### Results for crystals that contain oxygen: elastic constant C13 and refractive index

The elastic constant C13 and refractive index in this table rest on calculations with PBE in VASP 6.6.1 and cover 11 crystals that contain oxygen.

| crystal | C13 (GPa) | long-wavelength refractive index |
|---|---|---|
| CsLi3O2 (P-3m1) | 6.38 | 1.650 |
| BaTiO3 (R3m) | 23.85 | 2.348 |
| CaNbAsO6 (P312) | 51.15 | 2.073 |
| HfO2 (P4_2/nmc) | 56.97 | 2.241 |
| NaLiTa2O6 (R3) | 62.61 | 2.231 |
| BaSrHf2O6 (P4/mmm) | 77.83 | 2.122 |
| La2O3 (P-3m1) | 77.97 | 2.180 |
| Mg2HfGeO6 (R3) | 82.13 | 1.978 |
| MgTiO3 (R3c) | 83.64 | 2.244 |
| YPO4 (I4_1/amd) | 90.91 | 1.813 |
| LuYO3 (R3c) | 91.72 | 2.021 |

No clear pattern connects the refractive indices in this table with the elastic constants C13. BaTiO3 shows the highest refractive index in the table, at 2.348, while CsLi3O2 shows the lowest refractive index, at 1.650.

The calculations leave open whether all of these crystals can be made, and some of them exist only on paper.